## Crystals of space group C2 and their calculated density, volume per atom and minimum direct gap

For 7 crystals of space group C2, the density, volume per atom and minimum direct gap were computed at the PBE+D3(BJ) level with Quantum ESPRESSO 7.5. The results are collected in the table.

```
crystal	density (g/cm³)	volume per atom (Å³)	minimum direct gap (eV)
CdSi2PbO7	5.772	12.76	1.6
TeSe11	5.520	24.98	0.4
AlB5As3N3	3.046	15.80	1.5
AlB5P3N3	2.061	14.50	1.8
CdSi2SnO7	4.972	12.12	3.0
SiGeAs2Cl2	3.032	29.34	1.2
Se2S	4.420	23.79	1.0
```

Crystals with a larger volume per atom tend to have a smaller minimum direct gap. An exception is formed by AlB5P3N3 and CdSi2PbO7: the volume per atom of AlB5P3N3 (14.50 Å³) is larger than that of CdSi2PbO7 (12.76 Å³), yet its minimum direct gap (1.8 eV) is larger than that of CdSi2PbO7 (1.6 eV). The volume per atom ranges from 12.12 Å³ for CdSi2SnO7 to 29.34 Å³ for SiGeAs2Cl2.